Results for films with (11-20) faces that contain fluorine: electron affinity and minimum direct gap

The following 7 films with (11-20) faces that contain fluorine were calculated with HSE06@PBE. The program was GPAW. The table shows their electron affinity and minimum direct gap. The structures used here come from an earlier relaxation with PBE.

| crystal | crystal structure | film | electron affinity (eV) | minimum direct gap (eV) |
|---|---|---|---|---|
| CaClF(11-20) | P6_3/mmc | 3.9 Å | 1.94 | 7.334 |
| CsRbF2(11-20) | R-3m | 4.2 Å | 0.80 | 6.317 |
| CsBiF6(11-20) | R-3 | 12.4 Å | 6.39 | 5.015 |
| CsSbF6(11-20) | R-3 | 4.1 Å | 3.43 | 7.747 |
| KCaCO3F(11-20) | P-6m2 | 12.9 Å | 1.48 | 5.631 |
| LiHF2(11-20) | R-3m | 4.6 Å | 1.11 | 9.262 |
| Cs2IF(11-20) | R-3m | 4.8 Å | 1.35 | 4.472 |

Among these crystals, the electron affinity of CsBiF6(11-20) is largest, namely 6.39 eV. That of CsRbF2(11-20) is smallest, namely 0.80 eV. In this table, the minimum direct gap and the electron affinity show no clear relation.